### Crystals of space group P4_12_12, band gap and lattice parameter c

The table lists band gap and lattice parameter c for 7 crystals of space group P4_12_12, all calculated with r2SCAN in the unnamed code.

| crystal | band gap (eV) | c (Å) |
|---|---|---|
| CO2 | 7.5 | 5.561 |
| LiScO2 | 4.9 | 6.577 |
| SiO2 | 6.3 | 6.926 |
| NaAlO2 | 4.4 | 7.055 |
| GeO2 | 4.2 | 7.113 |
| TeO2 | 3.4 | 7.703 |
| LiAlO2 | 5.5 | 6.243 |

Where the lattice parameter c is larger, the band gap tends to be smaller. SiO2 goes against this: its lattice parameter c is larger than that of LiScO2 (6.926 Å against 6.577 Å), yet its band gap of 6.3 eV is larger than the 4.9 eV of LiScO2. Range of lattice parameter c: from 5.561 Å for CO2 up to 7.703 Å for TeO2. Moving one element down its group gives CO2 5.561 Å, SiO2 6.926 Å, GeO2 7.113 Å, a rise in the lattice parameter c at every step.